The elastic constant C11, formation energy and transverse speed of sound reported here for 17 crystals that contain nitrogen are calculated values. They were obtained with UPET 0.3.1, using PET-OMAD-S.

| crystal | C11 (GPa) | formation energy (eV/atom) | transverse speed of sound (km/s) |
|---|---|---|---|
| Ba2NCl (R-3m) | 66 | -1.3937 | 1.90 |
| Sr2BN2Cl (R-3m) | 85 | -1.5487 | 2.10 |
| RuWN2 (R-3m) | 466 | 0.2669 | 2.47 |
| TaNbN (P4/nmm) | 366 | -0.8650 | 2.79 |
| GaIn2N3 (P3m1) | 231 | -0.1454 | 2.98 |
| Ga7AsN6 (R3m) | 237 | -0.4270 | 3.11 |
| MgSnN2 (R3m) | 221 | -0.3391 | 3.33 |
| Hf2NbMoN4 (P-6m2) | 452 | -1.3463 | 3.35 |
| ZrTaN2 (P-3m1) | 441 | -1.3493 | 3.87 |
| Hf2Ti2CN3 (R3m) | 462 | -1.7108 | 4.05 |
| ScGaN2 (R-3m) | 425 | -1.1139 | 4.11 |
| Ti2NbW3N6 (P3m1) | 533 | -0.9753 | 4.13 |
| Al2InN3 (I-4m2) | 313 | -0.9402 | 4.14 |
| ZrNb2MoN4 (P-6m2) | 477 | -1.2332 | 4.20 |
| Zr5CN4 (R-3m) | 410 | -1.7913 | 4.38 |
| VN (rock salt) | 627 | -1.2018 | 4.90 |
| AlB2N3 (P3m1) | 552 | -1.0842 | 7.57 |

When the crystals are compared by transverse speed of sound, no consistent trend in the formation energy is observed. The formation energy is highest for RuWN2 (0.2669 eV/atom) and lowest for Zr5CN4 (-1.7913 eV/atom).